Calculations with PBEsol in VASP have given us the density, mean nearest-neighbour distance and formation energy of 9 crystals of space group R3m, which are set out in the table below. The column for mean atomic mass is derived from the formulas alone and required no calculation.

```
crystal     mean atomic mass (u)  density (g/cm³)  mean nearest-neighbour distance (Å)  formation energy (eV/atom)
BiAs                      141.95              8.7                                 2.83                     -0.0232
Si3Pb5                    140.03              7.2                                 2.68                      0.4450
KTaO3                      53.61              7.0                                 2.16                     -2.7621
Mn4PbTe4Se                101.63              5.4                                 2.67                      0.0443
Al2In5Sb7                 105.74              5.3                                 2.76                     -0.0725
Si3Sn5                     84.73              4.9                                 2.60                      0.1349
Ga4AsP3                    55.84              4.5                                 2.36                     -0.3744
Si3Ge5                     55.93              4.3                                 2.40                      0.0138
Al7As6P                    47.81              3.5                                 2.44                     -0.4503
```

There is a general tendency for the formation energy to be higher where the mean atomic mass is higher, even if not every crystal follows it. This tendency does not hold everywhere. BiAs has a higher mean atomic mass than Si3Sn5 (141.95 u against 84.73 u), yet its formation energy of -0.0232 eV/atom is lower than the 0.1349 eV/atom of Si3Sn5. Of all the entries, Si3Pb5 shows the highest formation energy, namely 0.4450 eV/atom, and KTaO3 the lowest, namely -2.7621 eV/atom. The values Si3Ge5 0.0138 eV/atom, Si3Sn5 0.1349 eV/atom, Si3Pb5 0.4450 eV/atom show the formation energy rising with every step down the group of the one element that changes.